**Table of longitudinal speed of sound, bulk modulus and lattice thermal conductivity at 300 K, crystals of two elements**

For 11 crystals of two elements, the longitudinal speed of sound, bulk modulus and lattice thermal conductivity at 300 K were calculated with PET-OMAD-S in UPET. The values are given below.

```
crystal     structure  longitudinal speed of sound (km/s)  bulk modulus (GPa)  lattice thermal conductivity at 300 K (W/(m K))
Ge11Pb3           R3m                                 3.5                49.9                                                3
GaAs         wurtzite                                 4.6                65.0                                               27
CdF2         fluorite                                 4.7               105.9                                                3
OsAs2            Pnnm                                 5.2               160.6                                               24
Si3Sn             R3m                                 5.6                69.6                                               35
FeAs2            Pnnm                                 5.9               142.3                                               33
Na2O     antifluorite                                 6.1                49.1                                                7
Si9Sn            Imm2                                 6.9                80.6                                               26
Si7Ge            Amm2                                 7.4                85.0                                               49
Si9Ge            Imm2                                 7.5                85.5                                               43
FeP2             Pnnm                                 8.3               183.4                                               68
```

A tendency is seen for the longitudinal speed of sound to be higher in crystals whose lattice thermal conductivity at 300 K is higher. An exception is GaAs: its lattice thermal conductivity at 300 K is higher than that of Na2O (27 W/(m K) against 7 W/(m K)), yet its longitudinal speed of sound is lower (4.6 km/s against 6.1 km/s). The tendency is also not followed by Si3Sn when compared with Si9Sn. Although a higher lattice thermal conductivity at 300 K is recorded for Si3Sn (35 W/(m K), against 26 W/(m K) for Si9Sn), its longitudinal speed of sound of 5.6 km/s is lower than that of Si9Sn, which is 6.9 km/s.